Table of band gaps for crystals of two elements

For 9 crystals of two elements, the table gives the band gaps as calculated with PBEsol+D3(BJ) in VASP 6.6.1. Structural relaxation was carried out beforehand with PBE+D3(BJ). The mean atomic mass is not computed but derived from the chemical formula.

| crystal | mean atomic mass (u) | band gap (eV) |
|---|---|---|
| GaS (P6_3/mmc) | 50.9 | 1.46 |
| SnS2 (CdI2 type) | 60.9 | 1.14 |
| GaSe (R3m) | 74.3 | 0.66 |
| GaSe (P-6m2) | 74.3 | 0.65 |
| GeP (C2/m) | 51.8 | 0.26 |
| Bi2Te3 (R-3m) | 160.2 | 0.19 |
| LaI2 (I4/mmm) | 130.9 | 0.00 |
| GaTe (R3m) | 98.7 | 0.00 |
| GaTe (rock salt) | 98.7 | 0.00 |

For GaS and GeP, the mean atomic mass is almost the same (50.9 u, 51.8 u), while the band gap differs clearly (1.46 eV, 0.26 eV). As a tendency, a smaller band gap is found together with a higher mean atomic mass. Compared with GeP, GaSe (R3m) has the higher mean atomic mass (74.3 u against 51.8 u), yet its band gap is larger, at 0.66 eV against 0.26 eV. Averaged over the 3 crystals that contain tellurium, the band gap is 0.06 eV. The remaining crystals average 0.69 eV.